# Bulk modulus, density, effective hole mass and mean nearest-neighbour distance of crystals of four elements

All bulk modulus, density, effective hole mass and mean nearest-neighbour distance values in the following table come from HSEsol calculations in the unnamed code. The table covers 7 crystals of four elements.

```
crystal     structure  bulk modulus (GPa)  density (g/cm³)  hole mass (mₑ)  mean nearest-neighbour distance (Å)
LiAl2AgTe4        I-4               40.05            4.792            0.42                               2.6430
LiAl2AgS4         I-4               60.53            3.076            1.46                               2.3051
MgZnGe2As4        I-4               68.29            4.796            0.16                               2.4427
Ga2Cu2Se3S         C2               76.70            5.405            0.32                               2.3254
GaCuSeS            Cc               80.42            5.127            0.35                               2.3070
Ga2Cu2SeS3         C2               84.39            4.817            0.41                               2.2943
ZnGaCuS3           Cm               84.75            4.369            0.48                               2.2663
```

The effective hole mass ranges from 0.16 mₑ for MgZnGe2As4 up to 1.46 mₑ for LiAl2AgS4. As a rule, where the density is higher, the effective hole mass is smaller. Not every pair fits. The effective hole mass of GaCuSeS is larger than that of MgZnGe2As4 (0.35 mₑ against 0.16 mₑ), although the density of GaCuSeS is higher (5.127 g/cm³ against 4.796 g/cm³).

Calculations of this kind do not tell us whether all of these crystals can be made, and some of them exist only on paper.